For 12 crystals that contain nickel, we report the density and volume per atom as obtained from calculations with SevenNet-l3i5, run in SevenNet.

| crystal | structure | density (g/cm³) | volume per atom (Å³) |
|---|---|---|---|
| CoNiCu4Sn2 | Amm2 | 9.220 | 13.716 |
| Ni6Ge2P | P-62m | 8.298 | 11.748 |
| MgNi2O4 | Fddd | 4.746 | 10.281 |
| VFeNi3Pd3 | P-4m2 | 9.709 | 12.873 |
| YNi3 | R-3m | 7.619 | 14.439 |
| La2TiNiS6 | Fm-3m | 4.716 | 20.306 |
| Ni3PtSiPb | P3m1 | 11.421 | 14.696 |
| Al2Ni2CuRu | P-4m2 | 6.030 | 15.421 |
| Ni3Ru5 | Im-3m | 11.117 | 12.723 |
| NiPt4Ge5 | P3m1 | 11.447 | 17.440 |
| MnFe3CoNi3 | Pmm2 | 8.484 | 11.193 |
| Ta2Al3Ni | P6_3/mmc | 9.393 | 14.777 |

The volume per atom ranges from 10.281 Å³ for MgNi2O4 up to 20.306 Å³ for La2TiNiS6. No clear trend connects the density with the volume per atom here.

The density of a crystal follows from two quantities, the mean atomic mass and the volume per atom, as their quotient. When mass is given in u and volume in Å³, a factor of 1.6605 converts the result to g/cm³. The density hardly separates MgNi2O4 (4.746 g/cm³) from La2TiNiS6 (4.716 g/cm³), while the volume per atom does: 10.281 Å³ against 20.306 Å³.